The following table gives the volume per atom and band gap of 8 crystals that contain oxygen, as calculated with r2SCAN in VASP 6.6.1.

| crystal | structure | volume per atom (Å³) | band gap (eV) |
|---|---|---|---|
| CsAsO2 | Pbcm | 22.6 | 4.23 |
| Mg2Hg3O5 | Imm2 | 14.7 | 0.60 |
| SiO2 | C222_1 | 14.9 | 6.33 |
| Sr3ZrTi2O9 | Cmmm | 12.8 | 2.58 |
| LiInO | C2/m | 16.4 | 0.00 |
| YGaCu2O4 | Imm2 | 13.2 | 1.51 |
| CaZn3O4 | Cm | 13.2 | 1.79 |
| Ba2LaTaO6 | C2/m | 16.2 | 4.11 |

For these crystals, the volume per atom was not a useful guide to the band gap, as the two showed no clear relation. The volume per atom ranged from 12.8 Å³ for Sr3ZrTi2O9 to 22.6 Å³ for CsAsO2. A similar volume per atom did not imply a similar band gap: Mg2Hg3O5 and SiO2, with 14.7 Å³ and 14.9 Å³, had a band gap of 0.60 eV and 6.33 eV respectively.